Take 12 single layers. Their effective electron mass and effective hole mass, as listed below, were obtained from PBEsol calculations in FLEUR. Before these calculations, the crystal structures had been relaxed. The method for that was PBE.

```
crystal    electron mass (mₑ)  hole mass (mₑ)
In2SeS                  0.205           4.404
MoS2                    0.441           2.796
HfO2                    1.455           1.659
BiSbS3                  0.147           1.465
MnCl2                   1.385           1.081
ZrPtSe2S2               0.412           0.707
BiSbTe3                 0.089           0.475
SnBiSbTe4               0.099           0.444
SnSe2                   0.324           0.357
HfS2                    0.420           0.246
HfSe2                   0.320           0.174
ZrSe2                   0.356           0.172
```

- In2SeS has the largest effective hole mass here, 4.404 mₑ. ZrSe2 has the smallest, 0.172 mₑ.
- Sorting by effective electron mass does not sort the effective hole mass. The two look unrelated in this set of crystals.
- Now split the table. 5 crystals contain sulfur. Their mean effective hole mass is 1.924 mₑ. The others average 0.623 mₑ.